### Crystals of space group Imm2: volume per atom and transverse speed of sound

Listed below are the volume per atom and transverse speed of sound of 10 crystals of space group Imm2, as calculated with PET-OMat-S in UPET.

```
crystal     volume per atom (Å³)  transverse speed of sound (km/s)
ZnHg2Te3                  34.289                              1.52
In3SbP2                   29.486                              2.31
Al2CuAg                   15.202                              2.31
Ga2InSbP2                 25.368                              2.51
CoNiPtSi6                 14.034                              2.59
AlGa2In2P5                22.970                              3.14
Ti3MoN2                   12.501                              3.60
TiTaVB3                   11.185                              3.72
Al2GaP2N                  17.141                              4.21
TiTaN2                    10.354                              4.43
```

Of all entries, ZnHg2Te3 has the largest volume per atom (34.289 Å³) and TiTaN2 the smallest (10.354 Å³). On the whole, volume per atom and transverse speed of sound move in opposite directions: where the volume per atom is larger, the transverse speed of sound tends to be lower. Not every pair follows this. AlGa2In2P5 has a larger volume per atom than Al2CuAg, 22.970 Å³ against 15.202 Å³, yet its transverse speed of sound is higher: 3.14 km/s against 2.31 km/s. In the comparison of Al2GaP2N with CoNiPtSi6, the tendency breaks down as well. The volume per atom is larger for Al2GaP2N (17.141 Å³) than for CoNiPtSi6 (14.034 Å³), but the transverse speed of sound of Al2GaP2N, 4.21 km/s, is higher than the 2.59 km/s found for CoNiPtSi6. For the crystals that contain titanium, 3 in number, the mean volume per atom is 11.347 Å³. The rest come to 22.641 Å³.